Calculated with MS0 in VASP, the density and mean nearest-neighbour distance of 11 crystals of two elements are collected in the table below. The mean atomic mass column is derived from each formula rather than computed.

| crystal | structure | density (g/cm³) | mean atomic mass (u) | mean nearest-neighbour distance (Å) |
|---|---|---|---|---|
| Y2Se3 | P-3m1 | 5.1 | 82.9 | 2.8576 |
| TiAu | CsCl type | 11.9 | 122.4 | 2.8078 |
| BaSi2 | CdI2 type | 4.2 | 64.5 | 2.7350 |
| TiRu | CsCl type | 8.6 | 74.5 | 2.6582 |
| ZrS | P4/nmm | 5.7 | 61.6 | 2.6206 |
| ZrS | rock salt | 5.8 | 61.6 | 2.6105 |
| GaIr | CsCl type | 16.1 | 131.0 | 2.5997 |
| VRu | CsCl type | 9.5 | 76.0 | 2.5879 |
| NiSi2 | fluorite | 4.9 | 38.3 | 2.3341 |
| ZrO2 | P4_2/nmc | 6.0 | 41.1 | 2.0653 |
| SiO2 | rutile | 4.3 | 20.0 | 1.7617 |

The mean atomic mass and the mean nearest-neighbour distance mostly rise together across the table. Compare GaIr with BaSi2: the mean atomic mass is 131.0 u against 64.5 u, while the mean nearest-neighbour distance is 2.5997 Å against 2.7350 Å, so GaIr has the smaller mean nearest-neighbour distance despite the higher mean atomic mass. VRu and ZrS (P4/nmm) form a further exception. The mean atomic mass of VRu, 76.0 u, is higher than the 61.6 u of ZrS (P4/nmm), but its mean nearest-neighbour distance, 2.5879 Å, is smaller than the 2.6206 Å of ZrS (P4/nmm). The largest mean nearest-neighbour distance in the table belongs to Y2Se3, at 2.8576 Å, and the smallest to SiO2, at 1.7617 Å.